Effective electron mass and formation energy in crystals that contain tin, calculated values

Listed below are 6 crystals that contain tin with their effective electron mass and formation energy, all calculated in the unnamed plane-wave code with HSE06.

| crystal | structure | electron mass (mₑ) | formation energy (eV/atom) |
|---|---|---|---|
| Cs4Sn4Br5Cl7 | Pm | 0.805 | -1.433 |
| CsSnCl3 | Pnma | 0.856 | -1.505 |
| CdCu2SnSe3S | Cm | 0.100 | -0.511 |
| Ag2HgSnSe4 | I-42m | 0.057 | -0.337 |
| Cs4Sn4BrCl11 | Pm | 0.904 | -1.492 |
| CuAgHgSnSe4 | I-4 | 0.045 | -0.363 |

At -0.337 eV/atom, the formation energy of Ag2HgSnSe4 is the highest in the table. That of CsSnCl3, at -1.505 eV/atom, is the lowest. Crystals with a higher formation energy tend to have a smaller effective electron mass, though not in every case. One exception is Ag2HgSnSe4. It has a higher formation energy than CuAgHgSnSe4, -0.337 eV/atom against -0.363 eV/atom, but a larger effective electron mass, 0.057 mₑ against 0.045 mₑ. A mean formation energy of -0.404 eV/atom holds for the 3 crystals that contain selenium, and one of -1.477 eV/atom for the others. Such calculations leave open whether all of these crystals can be made. Several are known only on paper.